### Computed formation energy and volume per atom for crystals that contain hafnium

For 10 crystals that contain hafnium, we calculated the formation energy and volume per atom with LDA, using GPAW 26.7.0. The results are collected in the table below. The mean atomic mass needs no calculation beyond the formula of each crystal.

| crystal | structure | formation energy (eV/atom) | mean atomic mass (u) | volume per atom (Å³) |
|---|---|---|---|---|
| ZrHfTi2N4 | Cm | -2.1210 | 52.68 | 10.3 |
| HfSnO4 | P-4m2 | -2.8784 | 60.20 | 10.9 |
| ZrHf3N4 | P4/mmm | -2.1601 | 85.34 | 11.2 |
| ZrHfN2 | P-6m2 | -2.1377 | 74.43 | 11.3 |
| ZrHfGe2O8 | I-4m2 | -2.9108 | 45.25 | 11.4 |
| HfAlNi2 | Heusler | -0.6687 | 80.71 | 13.3 |
| Hf2GeN4 | P2_1/m | -1.2300 | 69.38 | 14.2 |
| HfRhAs | half-Heusler | -0.9852 | 118.77 | 17.8 |
| HfPdGe | half-Heusler | -0.7950 | 119.18 | 18.1 |
| LuZrHf2 | Pmm2 | 0.0215 | 155.79 | 22.0 |

The formation energy ranges from -2.9108 eV/atom for ZrHfGe2O8 to 0.0215 eV/atom for LuZrHf2. Crystals with a higher formation energy mostly show a higher mean atomic mass too, although not every pair need follow this.

Hf2GeN4 and ZrHf3N4 run against this pattern. Hf2GeN4 has the higher formation energy (-1.2300 eV/atom vs. -2.1601 eV/atom), and still its mean atomic mass, 69.38 u, is lower than the 85.34 u found for ZrHf3N4. A second exception is HfAlNi2, which has a higher formation energy than HfRhAs (-0.6687 eV/atom against -0.9852 eV/atom), yet its mean atomic mass is lower than that of HfRhAs (80.71 u against 118.77 u).